Calculations with PBEsol, performed in VASP 6.6.1, provide the distance to the site's neighbours and maximum gap near the Fermi level of the 14 point defects in crystals that contain silicon tabulated below.

\begin{tabular}{lrrrr}
\hline
crystal & crystal structure & defect & mean distance to neighbours (Å) & max. gap near the Fermi level (eV) \\
\hline
RuSi & P2\_13 & Al-doped, cell of 32 atoms & 2.71 & 0.208 \\
MgSiAs2 & I-42d & P-doped, cell of 32 atoms & 2.41 & 1.046 \\
SrSi6N8 & Imm2 & Ge-doped, cell of 30 atoms & 2.30 & 1.287 \\
SnSiO4 & C222\_1 & 12.5\% P & 2.24 & 1.069 \\
SiC & wurtzite & P-doped, −0.75\% biaxial strain in the (0001) plane, cell of 36 atoms & 2.15 & 1.509 \\
SiO2 & C2 & F-doped, cell of 24 atoms & 2.08 & 3.468 \\
TiSiGe2N4O2 & P1 & 8.33\% C & 1.91 & 1.506 \\
Ge2SiN4 & I-42d & Ga-doped, cell of 28 atoms & 1.91 & 2.444 \\
Al2Ga2SiO8 & Cm & 12.5\% N & 1.87 & 1.703 \\
SiGeO4 & P-42\_1m & 6.25\% N & 1.87 & 2.288 \\
Si5GeN8 & I-4 & C-doped, cell of 28 atoms & 1.84 & 2.184 \\
ZrHfSi2O8 & I-4m2 & Ga-doped, cell of 36 atoms & 1.79 & 4.658 \\
In2Si2O7 & C2/m & Ge-doped, cell of 33 atoms & 1.74 & 2.689 \\
Si2GeN4 & Cc & B-doped, cell of 28 atoms & 1.59 & 3.294 \\
\hline
\end{tabular}

As a rule, though not without exceptions, a larger distance to the site's neighbours is accompanied by a smaller maximum gap near the Fermi level. Against this tendency, F-doped SiO2 has a larger distance to the site's neighbours than C-doped Si5GeN8 (2.08 Å and 1.84 Å) but a larger maximum gap near the Fermi level (3.468 eV and 2.184 eV). The crystals Al-doped RuSi and B-doped Si2GeN4 mark the two ends of the range in distance to the site's neighbours, with 2.71 Å and 1.59 Å, respectively.